Calculated maximum lasting d-shell moment and Sommerfeld coefficient for crystals of space group R-3m

Calculations with PBEsol+DMFT in w2dynamics were carried out for 7 crystals of space group R-3m, and the resulting maximum lasting d-shell moment and Sommerfeld coefficient are collected in the table. Prior to these calculations, the geometries were relaxed using another method, r2SCAN. The calculations assume a paramagnet at 600 K.

| crystal | max. lasting moment of a d shell (μB) | Sommerfeld coefficient γ (mJ/(K²·mol of atoms)) |
|---|---|---|
| ScNbC2 | 0.06 | 0.36 |
| Ba2HfNbO6 | 0.31 | 0.80 |
| ScTiN2 | 0.09 | 0.83 |
| Zr2V2C3N | 0.33 | 1.73 |
| Ta3Mo2 | 0.04 | 1.84 |
| TaNb | 0.00 | 2.06 |
| TiPt | 0.24 | 3.75 |

No consistent tendency linking Sommerfeld coefficient to maximum lasting d-shell moment can be made out from these data. In terms of Sommerfeld coefficient, TiPt comes out on top with 3.75 mJ/(K²·mol of atoms), and ScNbC2 at the bottom with 0.36 mJ/(K²·mol of atoms).